## Calculated distance to the site's neighbours, change in volume per atom and gap between filled and empty levels for nitrogen-doped crystals that contain tin

Here are the distance to the site's neighbours, change in volume per atom and gap between filled and empty levels I got for 7 nitrogen-doped crystals that contain tin. All values were calculated in VASP 6.6.1 with PBE.

```
crystal  crystal structure                     defect  mean distance to neighbours (Å)  change in volume (%)  gap between filled and empty levels (eV)
SnS2                 Fd-3m  N-doped, cell of 24 atoms                           2.2175                 −1.79                                      0.54
Sn2TeS3               Ima2  N-doped, cell of 24 atoms                           2.1485                 −5.15                                      0.00
HfSnO4                Cmmm  N-doped, cell of 24 atoms                           2.1463                  0.76                                      0.98
SiGe4Sn               P3m1  N-doped, cell of 36 atoms                           2.1429                 −2.36                                      0.00
SiSn3O8               Cmmm  N-doped, cell of 24 atoms                           2.0364                  0.97                                      1.05
Si2SnC3               Imm2  N-doped, cell of 30 atoms                           1.8418                 −0.63                                      0.00
SnSiO4                Cmmm  N-doped, cell of 24 atoms                           1.7983                  1.01                                      0.56
```

Crystals with a larger change in volume per atom mostly had a larger gap between filled and empty levels as well. N-doped Si2SnC3 and N-doped SnS2 did not fit this. The change in volume per atom of N-doped Si2SnC3 was larger (−0.63 % against −1.79 %), but its gap between filled and empty levels was smaller, 0.00 eV against 0.54 eV. Averaged over the 3 crystals that contain oxygen, the gap between filled and empty levels was 0.86 eV. For the others the mean was 0.14 eV.